For 13 crystals of space group R3m we calculated minimum optical phonon frequency, maximum zone-centre phonon frequency without LO shift and mean nearest-neighbour distance with PET-OMat-S, using UPET, and collected the results in the table. The mean atomic mass needs no calculation, since the formula already fixes it.

```
crystal     min. optical phonon at Γ (cm⁻¹)  mean atomic mass (u)  max. phonon at Γ, no LO shift (cm⁻¹)  mean nearest-neighbour distance (Å)
InAlN2                               143.60                 42.45                                703.08                                 1.97
TaVC2                                115.92                 63.98                                629.98                                 2.00
BiAs                                 107.39                141.95                                136.93                                 2.85
GeSnN2                                87.09                 54.84                                775.60                                 1.97
SrTiNi2As2                            72.13                 67.12                                303.70                                 2.46
HfTa2Nb2N5                            67.73                 79.62                                536.40                                 2.21
Mo3N2                                 67.24                 63.17                                563.23                                 2.16
VInGeC                                61.55                 62.60                                777.02                                 2.09
CoPdRu2Si8                            58.91                 49.35                                358.61                                 2.39
Y4GaN5                                42.14                 49.54                                612.55                                 2.19
SrZrPd2P2                             27.88                 75.61                                247.43                                 2.61
Ga4B3Sb7                              26.16                 83.12                                553.34                                 2.45
Cd5Te2S3                              21.61                 91.34                                271.88                                 2.63
```

Crystals with a higher maximum zone-centre phonon frequency without LO shift mostly have a smaller mean nearest-neighbour distance. VInGeC and InAlN2 go against this. The maximum zone-centre phonon frequency without LO shift is 777.02 cm⁻¹ for VInGeC and 703.08 cm⁻¹ for InAlN2, while the mean nearest-neighbour distance is 2.09 Å for VInGeC and 1.97 Å for InAlN2, so VInGeC has the larger mean nearest-neighbour distance despite its higher maximum zone-centre phonon frequency without LO shift. VInGeC tops the table in maximum zone-centre phonon frequency without LO shift with 777.02 cm⁻¹, while BiAs comes last with 136.93 cm⁻¹. Calculations like these leave open whether every crystal can be made, and a few of them exist only on paper.